Computed density and volume per atom for crystals of space group Pmm2

Each of the 9 crystals of space group Pmm2 below is given with its density and volume per atom. These were calculated with PET-OMat-S in UPET 0.3.1.

```
crystal      density (g/cm³)  volume per atom (Å³)
Zn3HgSe2S2              5.49                 23.42
HfAg5Sn2               10.00                 19.83
Ni2PtSi2Ge              9.15                 13.35
Ba2TiSnO6               6.33                 14.09
MgCdTeSe                4.49                 31.74
ZrSi3Ge3C               4.19                 20.06
Co3NiPdPt              11.84                 12.56
ZnFeNiAg                8.76                 13.64
Nb3Co2NiRu6            10.50                 14.00
```

The volume per atom ranges from 12.56 Å³ for Co3NiPdPt to 31.74 Å³ for MgCdTeSe. In general, the larger the volume per atom, the lower the density. HfAg5Sn2 and ZnFeNiAg go against this. The volume per atom of HfAg5Sn2 is larger, 19.83 Å³ against 13.64 Å³. Yet its density is higher, 10.00 g/cm³ against 8.76 g/cm³. Although its atoms take up more room, HfAg5Sn2 is denser than ZnFeNiAg. The mean atomic mass decides this. It is 119 u for HfAg5Sn2 and 72 u for ZnFeNiAg. Density equals mean atomic mass over volume per atom. Compare HfAg5Sn2 and ZrSi3Ge3C. Their volume per atom is almost equal (19.83 Å³ and 20.06 Å³), but their density is not (10.00 g/cm³ and 4.19 g/cm³). Such calculations leave open whether the crystals can be made. Some of them have not gone beyond paper.